**Computed ionisation energy and band gap for films that contain oxygen**

Using BLYP in VASP, we computed the ionisation energy and band gap of 7 films that contain oxygen. The table summarizes what came out. Keep in mind that the geometries come from an earlier relaxation with PBE.

| crystal | crystal structure | film | ionisation energy (eV) | band gap (eV) |
|---|---|---|---|---|
| In2Ge2O7(110) | C2/m | 15.9 Å | 7.26 | 1.5 |
| AgReO4(001) | I4_1/a | 5.8 Å | 7.35 | 2.4 |
| CO2(001) | P4_12_12 | 12.7 Å | 9.10 | 5.6 |
| ZrO2(100) | Pca2_1 | 10.6 Å | 6.95 | 3.7 |
| HfGeO4(100) | Cmmm | 16.5 Å | 7.63 | 0.9 |
| MgZnO2(11-20) | P3m1 | 8.2 Å | 5.62 | 2.2 |
| SiO2(100) | P4_12_12 | 12.7 Å | 6.79 | 2.3 |

The ionisation energy and the band gap of these crystals do not follow each other in any clear way. Of the crystals listed, CO2(001) has the highest ionisation energy (9.10 eV) and MgZnO2(11-20) has the lowest ionisation energy (5.62 eV).